Computed values for crystals of space group P3m1: product of resistivity and mean free path and bulk modulus

The product of resistivity and mean free path and bulk modulus of 16 crystals of space group P3m1 are shown below. They were computed with the unnamed code at the PBEsol level.

```
crystal    resistivity × mean free path (×10⁻¹⁶ Ω m²)  bulk modulus (GPa)
HfMoC                                           18.54               222.1
WMoSiC                                          15.43               287.4
Ta3WC2                                          14.60               286.2
AgAuPdSn2                                       13.97               103.0
Al3NiIrRu                                       13.55               212.1
TaGaN2                                          13.05               198.1
InCuAu2                                         12.42               122.3
TiAl2Cu                                         12.15               106.1
TiCuAg2                                         11.86               124.6
TaWC                                            11.01               301.4
TaNbN                                           10.27               269.8
RuWN2                                            9.69               293.0
InAuPdSn                                         9.47               105.5
TiCuAg                                           9.25               126.5
AlWAsC                                           8.30               146.6
ZrNb2CN2                                         7.13               301.1
```

In this table, the product of resistivity and mean free path and the bulk modulus show no clear relation. The product of resistivity and mean free path ranges from 7.13 ×10⁻¹⁶ Ω m² for ZrNb2CN2 to 18.54 ×10⁻¹⁶ Ω m² for HfMoC.